**The elastic constant C11, degree of spin polarisation near the Fermi level, bulk modulus and shear modulus of crystals of two elements**

For 7 crystals of two elements, the elastic constant C11, degree of spin polarisation near the Fermi level, bulk modulus and shear modulus were calculated with rev-vdW-DF2, using VASP 6.6.1. The results are collected in the table that follows.

\begin{tabular}{lrrrrr}
\hline
crystal & structure & C11 (GPa) & degree of spin polarisation (\%) & bulk modulus (GPa) & shear modulus (GPa) \\
\hline
MnPt3 & Cu3Au type & 325 & 25 & 233 & 95.63 \\
NiPt3 & Cu3Au type & 333 & 40 & 249 & 87.07 \\
NiPd3 & Cu3Au type & 235 & 53 & 186 & 61.04 \\
NiO & P4/nmm & 431 & 8 & 101 & 33.73 \\
FeCl2 & R-3m & 75 & 100 & 28 & 14.22 \\
CoI2 & CdI2 type & 83 & 97 & 30 & 13.43 \\
FeBr2 & CdI2 type & 66 & 100 & 24 & 12.81 \\
\hline
\end{tabular}

A higher degree of spin polarisation near the Fermi level usually goes along with a lower elastic constant C11, although the pattern is not strict. The tendency does not hold everywhere. For NiPt3, the degree of spin polarisation near the Fermi level is 40 %, above the 25 % of MnPt3, but the elastic constant C11 of NiPt3, 333 GPa, is higher than that of MnPt3, 325 GPa. The 3 crystals that contain nickel have a mean degree of spin polarisation near the Fermi level of 34 %, the others one of 80 %.